## A comparison of gap between filled and empty levels and maximum atomic spin moment for point defects in crystals that contain oxygen

This table gives calculated values of the gap between filled and empty levels and maximum atomic spin moment for 9 point defects in crystals that contain oxygen, with every calculation done in Quantum ESPRESSO at the AM05 level. For the structures, I used geometries that had been relaxed earlier with PBEsol.

| crystal | crystal structure | defect | gap between filled and empty levels (eV) | max. spin moment of an atom (μB) |
|---|---|---|---|---|
| TiSiO4 | F-43m | Bi-doped, cell of 24 atoms | 0.345 | 0.164 |
| ZrHf3O8 | Pmm2 | 3.12% N | 0.189 | 0.463 |
| LaYNb2O8 | C2 | Mo-doped, cell of 24 atoms | 0.030 | 0.407 |
| TaAlO4 | Cmmm | W-doped, cell of 24 atoms | 0.029 | 0.282 |
| Ba5SrO6 | C2/m | Ba vacancy (site 1 of 3), cell of 23 atoms | 0.000 | 0.251 |
| LuYO2F2 | R3m | Se-doped, cell of 24 atoms | 0.000 | 0.572 |
| Na3SbO3 | I-43m | Sb vacancy, cell of 27 atoms | 0.000 | 0.675 |
| ScIn3O6 | R3 | 16.7% Cd | 0.000 | 0.158 |
| ScAl2GaO6 | R3 | Ge-doped, cell of 40 atoms | 0.000 | 0.189 |

Of all the crystals in the table, the Sb vacancy in Na3SbO3 has the largest maximum atomic spin moment at 0.675 μB, while ScIn3O6 with 16.7% Cd has the smallest maximum atomic spin moment at 0.158 μB. There is no clear link between the maximum atomic spin moment and the gap between filled and empty levels in the data collected here.